**Calculated values: density and volume per atom of crystals that contain carbon**

The following table gives calculated density and volume per atom for 6 crystals that contain carbon. The calculations used PBEsol as implemented in VASP. The column for mean atomic mass reflects only the formula of each crystal, not any calculated property.

```
crystal,structure,density (g/cm³),mean atomic mass (u),volume per atom (Å³)
GaCd3C,Pm-3m,7.249,83.79,19.195
Hf2Ta3Nb2C7,I4mm,12.289,83.55,11.290
Ti4TaW3C4,Cm,10.699,81.00,12.571
Zr4Hf2CS5,P3m1,7.551,74.52,16.387
Mn4BC,Pbcm,8.005,40.43,8.386
Mg2Sc2GaInC4,I-42m,4.071,37.11,15.137
```

On the whole, the volume per atom falls as the density rises, though the trend admits exceptions. One departure from the trend concerns GaCd3C and Mg2Sc2GaInC4. The density is 7.249 g/cm³ for GaCd3C and 4.071 g/cm³ for Mg2Sc2GaInC4, while the volume per atom is 19.195 Å³ and 15.137 Å³ respectively, so the volume per atom of GaCd3C is larger. The mean atomic mass of GaCd3C is 83.79 u, against 37.11 u for Mg2Sc2GaInC4. This heavier average mass explains why GaCd3C is the denser crystal even though its volume per atom is larger. GaCd3C shows the largest volume per atom in the table (19.195 Å³), while Mn4BC shows the smallest volume per atom (8.386 Å³).